# Computed density, net spin moment per atom and degree of spin polarisation near the Fermi level for a set of crystals of space group P6/mmm

Below are 7 crystals of space group P6/mmm with their density, net spin moment per atom and degree of spin polarisation near the Fermi level. Every value comes from a PBEsol calculation in Quantum ESPRESSO.

```
crystal  density (g/cm³)  net moment per atom (μB)  degree of spin polarisation (%)
YCo5               8.083                       1.2                               78
LaCo5              8.661                       1.2                               80
FeSn               8.429                       0.9                               22
CdCo               8.569                       0.7                               53
Ni                 9.197                       0.6                               81
YIn2Ru3            9.176                       0.3                               20
CoSb               9.116                       0.2                               18
```

Of all entries, Ni shows the highest density and YCo5 the lowest density. In general, the density is lower where the net spin moment per atom is larger, though not in every case. Ni and CoSb go against the tendency. With 0.6 μB against 0.2 μB, the net spin moment per atom of Ni is larger, while its density, 9.197 g/cm³, is higher than that of CoSb, 9.116 g/cm³.